# Calculated shear modulus and band gap in crystals that contain oxygen

The table lists shear modulus and band gap for 8 crystals that contain oxygen. All values were calculated with LDA in the unnamed plane-wave code.

```
crystal                    shear modulus (GPa)  band gap (eV)
BaLaFe2O6 (Fm-3m)                          111           0.00
PbZrO3 (cubic perovskite)                   86           2.36
LaYAl2O6 (P4/mmm)                          151           3.14
Li8TiO6 (P6_3cm)                            54           4.23
PbBiClO2 (Cmcm)                             26           1.92
CaBiAsO6 (P312)                             54           1.76
V4N3O (Pm-3m)                              132           0.00
LuAl2BiO6 (P4/mmm)                         143           2.47
```

The shear modulus ranges from 26 GPa for PbBiClO2 to 151 GPa for LaYAl2O6. The shear modulus does not follow the band gap in any clear way here.